For 12 crystals that contain aluminium, the table gives the band gap and effective electron mass as calculated with PBEsol in FLEUR MaX-R8.1. The crystal structures had been relaxed beforehand with PBE. Only the mean atomic mass comes from the formula. It is not an outcome of the calculations.

| crystal | band gap (eV) | mean atomic mass (u) | electron mass (mₑ) |
|---|---|---|---|
| Sc2AlInN4 (Pmmm) | 0.8 | 35.97 | 0.256 |
| ZnAl2O4 (spinel) | 3.8 | 26.19 | 0.333 |
| YAlN2 (P4/mmm) | 0.3 | 35.98 | 0.070 |
| Al3P2N (I-4m2) | 0.8 | 26.15 | 0.219 |
| Y2AlGaO6 (R-3) | 4.6 | 37.05 | 0.527 |
| Mg2TaAlO6 (P4/mmm) | 1.7 | 35.25 | 0.330 |
| AlGaCu2O4 (P-3m1) | 1.2 | 35.97 | 0.521 |
| Al2SbAs (R3m) | 0.3 | 62.66 | 0.077 |
| La2AlGaO6 (R-3) | 4.3 | 47.05 | 1.846 |
| Al3As2P (P3m1) | 1.3 | 43.63 | 0.323 |
| AlIn3O6 (Cm) | 0.9 | 46.74 | 0.168 |
| AlInO3 (R32) | 2.2 | 37.96 | 0.247 |

A larger band gap is, for the most part, accompanied by a larger effective electron mass. Compare AlInO3 and AlGaCu2O4: the first has the larger band gap, 2.2 eV against 1.2 eV, but its effective electron mass is smaller, 0.247 mₑ against 0.521 mₑ.